# Computed band gap and formation energy for a set of crystals that contain oxygen

We calculated the band gap and formation energy of 10 crystals that contain oxygen with PBEsol in VASP. The results are collected in the table below. The mean atomic mass follows from the chemical formula alone, so it is not a calculated result.

| crystal | structure | mean atomic mass (u) | band gap (eV) | formation energy (eV/atom) |
|---|---|---|---|---|
| RbGaSeO | Pmm2 | 62.54 | 0.0 | −1.12 |
| GdGaO3 | cubic perovskite | 54.99 | 1.7 | −2.60 |
| ZrHf2TiO8 | P-4m2 | 52.01 | 2.3 | −3.44 |
| WMoO5 | I4mm | 51.40 | 0.0 | −1.92 |
| BaNaCeNbO6 | F-43m | 48.93 | 2.2 | −2.91 |
| KYMo2O6 | P4/mmm | 41.59 | 0.0 | −2.33 |
| AlAgGe2O6 | R-3 | 37.61 | 1.9 | −1.78 |
| Ti2SnO6 | C222 | 34.49 | 3.5 | −2.47 |
| LiMoO2 | R-3m | 33.72 | 0.0 | −1.98 |
| Y2TiSiO7 | Cm | 33.25 | 4.3 | −3.38 |

The table shows a tendency for the formation energy to decrease as the band gap increases. Some crystals do not fit this tendency. Compare AlAgGe2O6 and KYMo2O6. AlAgGe2O6 has the larger band gap, 1.9 eV against 0.0 eV. Its formation energy, however, is higher: −1.78 eV/atom against −2.33 eV/atom.

PBEsol usually gives band gaps that are smaller than measured ones.